## Calculated density of states near the Fermi level and distance to the site's neighbours of point defects in crystals that contain nitrogen

Below are the density of states near the Fermi level and distance to the site's neighbours of 14 point defects in crystals that contain nitrogen. All values come from calculations with r2SCAN in VASP 6.6.1.

```
crystal    crystal structure                      defect  DOS within 0.4 eV of the Fermi level (states/eV per atom)  mean distance to neighbours (Å)
Al3Ga3PN5               P3m1  Zn-doped, cell of 36 atoms                                                        0.0                            2.081
ZrWN2                    P-6                    16.7% Bi                                                        0.2                            2.361
Zr2Hf5N7                R-3m                      20% Pb                                                        0.2                            3.104
ScTaN2              P6_3/mmc   O-doped, cell of 32 atoms                                                        0.2                            2.250
ZrHf5N6                 P2/m                     16.7% C                                                        0.3                            2.258
ZrHf3N4                 Pmmm                     6.25% C                                                        0.3                            2.250
ZrTiCN                   R3m                      25% Sn                                                        0.3                            2.264
Ta2W3CN4               P-6m2                       25% O                                                        0.3                            2.419
WN                  P6_3/mmc  Ta-doped, cell of 32 atoms                                                        0.3                            2.254
ZrHf4N5               I4/mmm                       20% O                                                        0.3                            2.275
Zr6CN5                 P-3m1                       20% S                                                        0.3                            2.672
Ti4CN3                  R-3m                     8.33% O                                                        0.4                            2.200
TaWN2                   Pmm2                     12.5% O                                                        0.4                            2.283
Hf2Ti3N5                Immm                      10% Se                                                        0.4                            2.483
```

Across this set, the density of states near the Fermi level does not follow the distance to the site's neighbours in any clear way. The distance to the site's neighbours ranges from 2.081 Å for Zn-doped Al3Ga3PN5 to 3.104 Å for Zr2Hf5N7 with 20% Pb. O-doped ScTaN2 and TaWN2 with 12.5% O have nearly the same distance to the site's neighbours (2.250 Å and 2.283 Å) but clearly different densities of states near the Fermi level: 0.2 states/eV per atom and 0.4 states/eV per atom.